The table lists 10 point defects in crystals that contain arsenic with their change in volume per atom and distance to the site's neighbours, calculated with PBEsol in Quantum ESPRESSO 7.5.

| crystal | crystal structure | defect | change in volume (%) | mean distance to neighbours (Å) |
|---|---|---|---|---|
| AlInAsP | Pmm2 | Ge-doped, cell of 24 atoms | 0.4 | 2.423 |
| In5Sb3As2 | R3m | 20% Mg | -1.5 | 2.686 |
| In3AsP2 | P3m1 | Sb-doped, cell of 24 atoms | 2.8 | 2.749 |
| In5As2P3 | I-4m2 | 10% Si | -2.2 | 2.347 |
| K4ZnAsP | R3m | Cs-doped, cell of 28 atoms | 1.7 | 3.726 |
| Nb3AsP2 | Cm | 16.7% C | -1.9 | 2.396 |
| GaInAsP | Cm | Te-doped, cell of 24 atoms | 2.6 | 2.774 |
| Ga4As3N | Cm | 16.7% Ge | -0.3 | 2.460 |
| In2AsN | P-4m2 | Ge-doped, cell of 32 atoms | 0.1 | 2.594 |
| Al2Ga3Sb4As | Imm2 | 25% Se | -3.2 | 2.524 |

The change in volume per atom of Sb-doped In3AsP2, 2.8 %, is the largest change in volume per atom in the table. At the other end stands Al2Ga3Sb4As with 25% Se with -3.2 %. Crystals with a larger change in volume per atom mostly have a larger distance to the site's neighbours as well.

An exception is Ge-doped AlInAsP: its change in volume per atom is larger than that of In5Sb3As2 with 20% Mg (0.4 % against -1.5 %), yet its distance to the site's neighbours is smaller (2.423 Å against 2.686 Å). The 6 crystals that contain phosphorus have a mean change in volume per atom of 0.6 %, the others one of -1.2 %.